# Interlayer binding energy, mean nearest-neighbour distance and layer spacing across sheets that contain tellurium

This table covers 8 sheets that contain tellurium and gives interlayer binding energy, mean nearest-neighbour distance and layer spacing for each. The values come from LDA calculations run in CP2K.

\begin{tabular}{lrrrr}
\hline
crystal & form & binding energy of the two layers (J/m²) & mean nearest-neighbour distance (Å) & layer spacing (Å) \\
\hline
Bi2Te3 & turned 180°, Te over Te & 0.1041 & 3.070 & 11.313 \\
GeBi2Te4 & turned 180°, Te over Te & 0.1032 & 2.991 & 14.945 \\
TiTe2 & parallel, Te over Ti & 0.2356 & 2.731 & 6.796 \\
MoTe2 & turned 180°, Te over a hollow & 0.1835 & 2.707 & 7.133 \\
Sc2GeTe2Se2 & parallel, Se over Ge & 0.2060 & 2.680 & 13.522 \\
VTe2 & parallel, Te over a hollow & 0.2901 & 2.668 & 6.663 \\
MoTeSe & turned 180°, Te over a hollow & 0.2016 & 2.584 & 6.785 \\
TiTeSe & parallel, Se over Se & 0.2745 & 2.582 & 6.269 \\
\hline
\end{tabular}

- Mean nearest-neighbour distance and layer spacing go together, as a rule. A larger mean nearest-neighbour distance mostly comes with a larger layer spacing.
- TiTe2 breaks the tendency. With 2.731 Å, its mean nearest-neighbour distance is larger than the 2.680 Å of Sc2GeTe2Se2. Its layer spacing of 6.796 Å is smaller than the 13.522 Å of Sc2GeTe2Se2.
- Sc2GeTe2Se2 and VTe2 have nearly the same mean nearest-neighbour distance, 2.680 Å and 2.668 Å. Their layer spacing differs clearly, 13.522 Å against 6.663 Å.